**Films with (100) faces that contain silicon and their density of states near the Fermi level, work function and surface energy**

Each row of the table is one of 9 films with (100) faces that contain silicon. The columns give the density of states near the Fermi level, work function and surface energy from PBEsol calculations. The unnamed code was used for all of them.

```
crystal,crystal structure,film,DOS within 0.2 eV of the Fermi level (states/eV per atom),work function (eV),surface energy (J/m²)
Hf2SiC(100),Pmn2_1,6.4 Å,0.391,4.1,2.32
CaCo2Si2(100),I4/mmm,5.8 Å,0.814,4.2,2.02
YCu2Si2(100),I4/mmm,7.9 Å,0.444,4.2,1.86
TiSiGe(100),C2/c,8.5 Å,0.495,4.3,1.80
BaPt4Si4(100),I4/m,16.9 Å,0.347,4.3,1.37
TiSi2(100),Cmcm,7.0 Å,0.590,4.3,2.23
TiTaSi4(100),Amm2,8.8 Å,0.490,4.6,2.00
W3Si4Ge2(100),C2/m,11.9 Å,0.352,4.8,2.70
NiPtSi(100),I-4m2,7.8 Å,0.516,5.1,1.77
```

The highest surface energy in the table is that of W3Si4Ge2(100). The lowest is that of BaPt4Si4(100). There is no clear tendency linking the surface energy to the work function here.